# Computed shortest interatomic distance and density: crystals that contain phosphorus

This page collects calculated shortest interatomic distance and density for 8 crystals that contain phosphorus. The calculations were carried out in the unnamed code at the r2SCAN level.

<table>
<tr><th>crystal</th><th>structure</th><th>shortest distance (Å)</th><th>density (g/cm³)</th></tr>
<tr><td>AsP</td><td>rock salt</td><td>2.586</td><td>5.1</td></tr>
<tr><td>GaP</td><td>zinc blende</td><td>2.360</td><td>4.1</td></tr>
<tr><td>BiP</td><td>zinc blende</td><td>2.800</td><td>5.9</td></tr>
<tr><td>TiP</td><td>zinc blende</td><td>2.399</td><td>3.1</td></tr>
<tr><td>BiP</td><td>rock salt</td><td>2.910</td><td>8.1</td></tr>
<tr><td>SbP</td><td>rock salt</td><td>2.800</td><td>5.8</td></tr>
<tr><td>NbP</td><td>I4_1md</td><td>2.540</td><td>6.4</td></tr>
<tr><td>ZnSiP2</td><td>chalcopyrite</td><td>2.256</td><td>3.4</td></tr>
</table>

In general, the shortest interatomic distance is larger where the density is higher. This does not hold for every pair. NbP has a higher density than SbP (6.4 g/cm³ against 5.8 g/cm³), but a smaller shortest interatomic distance (2.540 Å against 2.800 Å).

Down the group, the density is found to increase at each step (AsP 5.1 g/cm³, SbP 5.8 g/cm³, BiP (rock salt) 8.1 g/cm³). Among the listed crystals, the density is highest for BiP (rock salt), at 8.1 g/cm³, and lowest for TiP, at 3.1 g/cm³.